**Transverse speed of sound, lattice parameter a and longitudinal speed of sound across crystals of the Cu3Au type**

The table lists the transverse speed of sound, lattice parameter a and longitudinal speed of sound of 15 crystals of the Cu3Au type, all calculated with PET-OMat-S in UPET.

```
crystal  transverse speed of sound (km/s)   a (Å)  longitudinal speed of sound (km/s)
Ru3W                                3.321  3.8588                                5.95
ScNi3                               3.039  3.7013                                5.70
ScSi3                               2.846  3.9606                                5.66
Mg3Ni                               2.926  4.1287                                5.59
NbIr3                               3.228  3.9290                                5.45
NiMo3                               2.156  3.8670                                5.31
Fe3Ru                               3.287  3.5699                                5.12
PdIr3                               2.552  3.8862                                4.85
TiPt3                               2.452  3.9450                                4.62
Pd3Ir                               2.261  3.9131                                4.51
YPd3                                2.230  4.1256                                4.37
ScPt3                               2.243  4.0040                                4.32
AuPd3                               1.680  3.9936                                3.97
NiAg3                               1.779  3.9966                                3.88
MgAu3                               1.168  4.1431                                3.09
```

Of all entries, Ru3W shows the highest transverse speed of sound (3.321 km/s), while MgAu3 shows the lowest (1.168 km/s). The transverse speed of sound and the longitudinal speed of sound mostly rise together in this table. Compare Fe3Ru with ScSi3: the transverse speed of sound of Fe3Ru, 3.287 km/s, exceeds that of ScSi3, 2.846 km/s, yet the longitudinal speed of sound of Fe3Ru, 5.12 km/s, is lower than the 5.66 km/s of ScSi3.